**Debye temperature and Young's modulus of crystals that contain tin, calculated values**

For 12 crystals that contain tin, the Debye temperature and Young's modulus listed here were obtained from calculations with PET-OMAD-S, carried out in UPET.

```
crystal,structure,elastic Debye temperature (K),Young's modulus (GPa)
Ti4PdPt3Si3Sn,R3m,350.43,170
TiAlWSn3,Cc,292.50,126
TiAl2WSn2,Cc,305.35,117
Si5Sn,P2/m,420.48,105
YCu2Sn,Heusler,263.93,89
Si3SnPbC3,Pm,294.73,78
Si2GeSn3,I-4m2,250.69,66
Mg8SiSn3,Pm-3m,322.33,65
Ge2SnSe2S,P3m1,250.48,64
Sn4PbSe5,I4/mmm,201.71,57
SnPb3Se4,Pm-3m,182.95,57
CdSn3Se4,R-3m,200.98,54
```

Taken as a whole, the table shows a higher Debye temperature for crystals whose Young's modulus is higher. An exception is found in TiAlWSn3 and Mg8SiSn3. The Young's modulus of TiAlWSn3 is higher (126 GPa against 65 GPa), but its Debye temperature, at 292.50 K, is lower than that of Mg8SiSn3, at 322.33 K.